## Density of states near the Fermi level and Fermi velocity for a set of crystals with the half-Heusler structure

Data: density of states near the Fermi level and Fermi velocity of 6 crystals with the half-Heusler structure, each value calculated in GPAW with PBEsol.

\begin{tabular}{lrr}
\hline
crystal & DOS within 0.2 eV of the Fermi level (states/eV per atom) & mean Fermi velocity (×10⁵ m/s) \\
\hline
AlCuGe & 0.20 & 7.604 \\
MnPtAs & 0.27 & 6.349 \\
GaNiAs & 0.33 & 6.934 \\
MgNiSb & 0.47 & 6.840 \\
MnPtSn & 0.61 & 5.159 \\
MnInCo & 1.27 & 2.216 \\
\hline
\end{tabular}

The density of states near the Fermi level ranges from 0.20 states/eV per atom for AlCuGe to 1.27 states/eV per atom for MnInCo. Crystals with a higher density of states near the Fermi level mostly have a lower Fermi velocity.

GaNiAs and MnPtAs run against this tendency. GaNiAs has the higher density of states near the Fermi level, 0.33 states/eV per atom against 0.27 states/eV per atom, but its Fermi velocity, 6.934 ×10⁵ m/s, is higher than the 6.349 ×10⁵ m/s of MnPtAs. Averaged over the 3 crystals that contain manganese, the density of states near the Fermi level is 0.72 states/eV per atom. Averaged over the others, it is 0.33 states/eV per atom.